# A comparison of minimum direct gaps in crystals of space group Fm-3m

Listed below are the minimum direct gaps of 6 crystals of space group Fm-3m, as obtained from calculations at the rev-vdW-DF2 level with VASP 6.6.1. The crystal structures used in these calculations had previously been relaxed with r2SCAN. The mean atomic mass is determined by the formula of each crystal and is therefore independent of the calculations.

```
crystal,mean atomic mass (u),minimum direct gap (eV)
NaSbF6,32.34,5.175
Ba2ZrSnO6,58.06,4.169
Ba2ScTaO6,59.66,3.125
Ba2TaInO6,66.64,4.344
Ba2LaTaO6,69.05,3.568
CsTlCl3,88.73,1.555
```

The data suggest an inverse tendency: where the minimum direct gap is larger, the mean atomic mass is usually lower. An exception is Ba2TaInO6. Its minimum direct gap (4.344 eV) is larger than that of Ba2ZrSnO6 (4.169 eV), yet its mean atomic mass, 66.64 u, is higher than the 58.06 u of Ba2ZrSnO6.